Crystals that contain oxygen: mean nearest-neighbour distance and minimum direct gap from calculation

Using VASP at the r2SCAN-L level, the mean nearest-neighbour distance and minimum direct gap were worked out for 10 crystals that contain oxygen, as the table shows. Unlike the other columns, the mean atomic mass required no calculation beyond the formula.

| crystal | structure | mean atomic mass (u) | mean nearest-neighbour distance (Å) | minimum direct gap (eV) |
|---|---|---|---|---|
| CsAlC2O6 | R-3 | 28 | 1.526 | 5.08 |
| BeO | P4_2/mnm | 13 | 1.615 | 7.65 |
| GeO2 | P4_12_12 | 35 | 1.758 | 3.55 |
| WO3 | P4/ncc | 58 | 1.839 | 1.26 |
| ScNbO4 | P2/c | 34 | 1.948 | 3.61 |
| Li2O | antifluorite | 10 | 1.974 | 5.99 |
| SnO2 | rutile | 50 | 2.069 | 1.24 |
| SrSnO3 | R-3c | 51 | 2.156 | 2.27 |
| SrHfO3 | R-3c | 63 | 2.168 | 4.48 |
| SrZrO3 | R-3c | 45 | 2.184 | 3.96 |

Broadly, the crystals with the larger minimum direct gaps were those with the lower mean atomic masses. The tendency did not hold for SrHfO3 and GeO2. Although SrHfO3 had the larger minimum direct gap, 4.48 eV against 3.55 eV, its mean atomic mass was higher (63 u against 35 u). The minimum direct gap ranged from 1.24 eV for SnO2 to 7.65 eV for BeO.